# Crystals of space group Pm that contain fluorine: lattice parameter a and lattice parameter b

This brief covers 7 crystals of space group Pm that contain fluorine. For each, it gives lattice parameter a and lattice parameter b. The values come from SevenNet-l3i5+D3(BJ) calculations run in SevenNet.

```
crystal	a (Å)	b (Å)
La2In2N3F3	5.661	3.6934
La2Lu2N3F3	6.032	3.6770
BaSrIClF2	8.054	4.3184
La2Y2N3F3	6.092	3.7327
Ba2SrPbI2Cl2F4	8.046	4.3340
BaPbIClF2	8.076	4.3397
La2Sc2N3F3	5.945	3.6138
```

The lattice parameter a spans from 5.661 Å for La2In2N3F3 to 8.076 Å for BaPbIClF2. The trend is positive. A larger lattice parameter a usually comes with a larger lattice parameter b. La2Lu2N3F3 and La2In2N3F3 form an exception. La2Lu2N3F3 has a larger lattice parameter a (6.032 Å against 5.661 Å). Its lattice parameter b is smaller all the same (3.6770 Å against 3.6934 Å). The 4 crystals that contain lanthanum have a mean lattice parameter a of 5.933 Å. The others average 8.059 Å.

Not all of these crystals are known to be makeable. The calculations do not settle this. Some exist only on paper.